**Survey of density and volume per atom in crystals that contain sulfur**

For this screening we calculated the density and volume per atom of 13 crystals that contain sulfur using PET-OMat-S+D3(BJ) as implemented in UPET, and the results are collected in the table. Mean atomic masses are included for reference. They come from the formulas, not from the calculations.

| crystal | structure | density (g/cm³) | mean atomic mass (u) | volume per atom (Å³) |
|---|---|---|---|---|
| Mo4Te2Se5S | P3m1 | 7.208 | 89 | 20.464 |
| LiGaS2 | R3m | 3.011 | 35 | 19.413 |
| SiSnSe2S2 | Pm | 4.588 | 61 | 22.253 |
| Sn4SeS7 | Cm | 4.659 | 65 | 23.115 |
| TiSn2Se5S | P3m1 | 5.549 | 79 | 23.679 |
| MgZnCdS3 | P3m1 | 3.713 | 50 | 22.230 |
| Lu2SeS2 | P-3m1 | 5.468 | 99 | 29.947 |
| SnS2 | P4_2/nmc | 4.011 | 61 | 25.229 |
| MgCd2S3 | I-4m2 | 3.955 | 58 | 24.161 |
| Bi6Sb2Te10SeS | P1 | 7.369 | 144 | 32.498 |
| Zn3CdTe2S2 | P3m1 | 5.196 | 78 | 25.080 |
| Ga4Tl4Se7S | Pm | 6.459 | 105 | 27.015 |
| Bi4Te3S3 | Cm | 7.436 | 131 | 29.365 |

Bi4Te3S3 stands out with the highest density in the table (7.436 g/cm³), and LiGaS2 has the lowest density (3.011 g/cm³). As a rule, though not without exceptions, a crystal with a higher mean atomic mass in this table also has a higher density.

An exception to this trend shows up with Lu2SeS2 and Mo4Te2Se5S. Although Lu2SeS2 has the higher mean atomic mass of the two (99 u against 89 u), its density is lower, at 5.468 g/cm³ against 7.208 g/cm³. Lu2SeS2 is the less dense of the two even though its atoms are heavier. The reason is that they take up more room, with a volume per atom of 29.947 Å³ against 20.464 Å³ for Mo4Te2Se5S. Averaged over the 4 crystals that contain tellurium, the density is 6.802 g/cm³. For the others it is 4.601 g/cm³.